A survey of electron affinity and ionisation energy in films with (010) faces

The 10 films with (010) faces in the table below are compared by their electron affinity and ionisation energy. Every entry is a calculated value, obtained with PBEsol as implemented in Quantum ESPRESSO 7.5.

```
crystal            crystal structure                               film  electron affinity (eV)  ionisation energy (eV)
NaCoF4(010)                     Cmmm                             10.7 Å                   7.024                   7.065
Al2GaInSb2P2(010)                 Cm                              6.2 Å                   4.513                   5.028
CaCdS2O8(010)                   Amm2                              3.5 Å                   4.093                   7.309
ZnCd3Se3S(010)                    Cm                              4.2 Å                   3.657                   5.968
Si3GeBr(010)                       –  13 Å, H-capped, Br at the surface                   4.865                   5.237
Bi4Te3S3(010)                     Cm                              8.4 Å                   4.015                   4.898
Al2GaInS6(010)                    Cm                              7.4 Å                   4.709                   5.419
CsInTe3(010)                  P2_1/c                              6.6 Å                   2.925                   4.505
PdSeS(010)                    Pca2_1                             11.4 Å                   5.119                   5.218
Mg4TeSe3(010)                     Cm                              4.3 Å                   3.250                   6.198
```

No consistent connection between electron affinity and ionisation energy can be read from these values. The spread in ionisation energy is bounded by CsInTe3(010), at 4.505 eV, and CaCdS2O8(010), at 7.309 eV.